The table lists 12 crystals that contain oxygen together with their reflectance at 589 nm, volume per atom, formation energy and minimum direct gap. All values were calculated with r2SCAN+rVV10 in VASP.

| crystal | structure | reflectance at 589 nm (%) | volume per atom (Å³) | formation energy (eV/atom) | minimum direct gap (eV) |
|---|---|---|---|---|---|
| Lu2Ge2O5 | P-3m1 | 22.3 | 13.938 | −2.2884 | 1.0 |
| SnPb5O8 | P-1 | 18.9 | 17.698 | −1.3728 | 3.0 |
| CO2 | Cmce | 5.0 | 13.085 | −1.3544 | 7.8 |
| Mg2ZnSn3O6 | Pm | 25.4 | 15.439 | −1.8254 | 1.6 |
| SiPb5O8 | P-1 | 21.1 | 15.405 | −1.5751 | 2.7 |
| In2Ge2O5 | P-3m1 | 25.9 | 13.287 | −1.2054 | 0.6 |
| PdGeO3 | C2/m | 17.1 | 12.042 | −1.2510 | 1.1 |
| PbO | Pbcm | 22.4 | 19.228 | −1.3020 | 2.7 |
| Sc2Ge2O5 | P-3m1 | 22.3 | 12.855 | −2.3119 | 1.1 |
| GePb5O8 | P-1 | 20.9 | 15.919 | −1.3807 | 2.7 |
| Mg2ZnGe3O6 | Pm | 23.0 | 12.929 | −1.7442 | 2.0 |
| Ge3SnO6 | R3 | 13.5 | 14.150 | −1.5981 | 3.6 |

Of all the crystals, In2Ge2O5 has the highest reflectance at 589 nm, with 25.9 %. At the other end stands CO2, with 5.0 %. There is a general trend between the reflectance at 589 nm and the minimum direct gap. It is not strict, but a higher reflectance at 589 nm mostly means a smaller minimum direct gap. PbO and PdGeO3 run against this tendency. Although PbO has the higher reflectance at 589 nm (22.4 %, compared with 17.1 % for PdGeO3), its minimum direct gap of 2.7 eV is larger than the 1.1 eV of PdGeO3. Next, compare Mg2ZnSn3O6 with Lu2Ge2O5. This comparison also goes against the tendency. The reflectance at 589 nm is 25.4 % for Mg2ZnSn3O6 and 22.3 % for Lu2Ge2O5, so the reflectance at 589 nm of Mg2ZnSn3O6 is higher. The minimum direct gap is 1.6 eV for Mg2ZnSn3O6 and 1.0 eV for Lu2Ge2O5. Thus the minimum direct gap of Mg2ZnSn3O6 is larger than that of Lu2Ge2O5. Look at SiPb5O8 21.1 %, GePb5O8 20.9 %, SnPb5O8 18.9 %. The crystals differ only in one element, which descends its group. The reflectance at 589 nm decreases throughout.